For 9 crystals of space group P-3m1 that contain ruthenium, the table gives the transverse speed of sound and volume per atom as calculated with PET-MAD-S 1.6 in UPET.

| crystal | transverse speed of sound (km/s) | volume per atom (Å³) |
|---|---|---|
| HfRu2N3 | 3.4 | 10.154 |
| Ru3WN4 | 2.4 | 10.217 |
| AlCu2Ru | 2.8 | 12.888 |
| Ru2SiGe | 3.5 | 13.002 |
| Nb4Ru2CN | 2.6 | 13.750 |
| ScAl2Ru3 | 3.3 | 14.336 |
| Sc2AlRu3 | 2.9 | 15.345 |
| Al6Cu2Ru | 3.3 | 16.234 |
| Sc3CuRu2 | 2.7 | 16.376 |

The transverse speed of sound does not follow the volume per atom in any clear way here. At the top of the range for transverse speed of sound stands Ru2SiGe with 3.5 km/s. At the bottom stands Ru3WN4 with 2.4 km/s. Compare AlCu2Ru and Ru2SiGe: almost equal in volume per atom (12.888 Å³, 13.002 Å³), they part clearly in transverse speed of sound (2.8 km/s, 3.5 km/s).